## Crystals of space group Cm that contain oxygen: minimum direct gaps

For 8 crystals of space group Cm that contain oxygen I ran LDA calculations in SIESTA 5.4.2. The table shows the resulting minimum direct gaps. Before these calculations, the geometries had already been relaxed with PBEsol. I didn't compute the mean atomic mass. It is simply worked out from the formula.

```
crystal     mean atomic mass (u)  minimum direct gap (eV)
Zn5CdO6                       45                     0.57
MgZn6CdO8                     41                     0.92
Zn2Al3GaO8                    29                     2.48
Sc2SiGeO7                     28                     4.48
Mg5CdO6                       27                     2.28
Mg2SiGeO6                     25                     3.24
Mg5ZnO6                       24                     2.97
Mg2Al3GaO8                    23                     3.40
```

The minimum direct gap and the mean atomic mass run against each other fairly well: a larger minimum direct gap mostly means a lower mean atomic mass, with some exceptions. It doesn't hold for every pair. For Sc2SiGeO7 I get a minimum direct gap of 4.48 eV and a mean atomic mass of 28 u, for Mg5ZnO6 a minimum direct gap of 2.97 eV and a mean atomic mass of 24 u, so Sc2SiGeO7 has the larger minimum direct gap but its mean atomic mass is higher.